# Volumes per atom for crystals of two elements

The table lists 14 crystals of two elements with their volumes per atom, calculated with PBE in the unnamed code. The mean atomic mass requires no calculation beyond the formula.

```
crystal             volume per atom (Å³)  mean atomic mass (u)
Li3H2 (P-62m)                      10.58                   4.6
CaBe2 (Immm)                       23.44                  19.4
SiC (P6/mmm)                       10.35                  20.0
VO2 (rutile)                        9.94                  27.6
K2F (antifluorite)                 31.33                  32.4
PdB3 (P6mm)                         9.21                  34.7
HfB4 (P6/mmm)                      17.33                  44.3
Cu2O (Pn-3m)                       13.24                  47.7
MoSi2 (P6_222)                     13.54                  50.7
CoGe (C2/m)                        13.39                  65.8
Al3Pt (P6/mmm)                     21.04                  69.0
W2C3 (P6_3/mmc)                     9.71                  80.7
Ca4Pt3 (Pm-3m)                     27.92                 106.5
W3C (Cmcm)                         13.98                 140.9
```

Sorting by the volume per atom gives no clear ordering of the mean atomic mass. It is expected that PBE gives slightly larger volumes than measured and hence slightly low densities.